## Crystals that contain oxygen and their formation energy, band gap, maximum atomic spin moment and density

The table below holds 8 crystals that contain oxygen. Its columns give the formation energy, band gap, maximum atomic spin moment and density. The values come from calculations with PBE in VASP.

```
crystal     structure  formation energy (eV/atom)  band gap (eV)  max. spin moment of an atom (μB)  density (g/cm³)
FeSb2O4      P4_2/mbc                      -1.209           0.00                              3.59            5.377
Ca2TaVO6       P4/mmm                      -2.807           0.00                              1.61            5.514
MnZn3Cd2O6       P3m1                      -1.242           0.00                              4.29            5.633
MnNi6O8         Fm-3m                      -0.789           0.00                              2.74            6.009
Ba2CoNiO5      P4/mmm                      -1.691           0.00                              2.44            6.381
BaSr2Ru3O9       Cmmm                      -1.778           0.00                              1.30            6.613
Sr2NiIrO6        I4/m                      -1.639           0.00                              1.65            6.964
BaRu2SnO6      P4/mmm                      -1.297           0.00                              1.03            7.182
```

The density is highest for BaRu2SnO6 (7.182 g/cm³). It is lowest for FeSb2O4 (5.377 g/cm³). Look at the maximum atomic spin moment and the density side by side. Where the maximum atomic spin moment is larger, the density is mostly lower. MnNi6O8 and Ca2TaVO6 do not fit the tendency. MnNi6O8 has a larger maximum atomic spin moment (2.74 μB, against 1.61 μB for Ca2TaVO6). Its density is higher all the same (6.009 g/cm³, against 5.514 g/cm³). Consider the 3 crystals that contain barium. Their density averages 6.725 g/cm³. For all other crystals, the average is 5.899 g/cm³.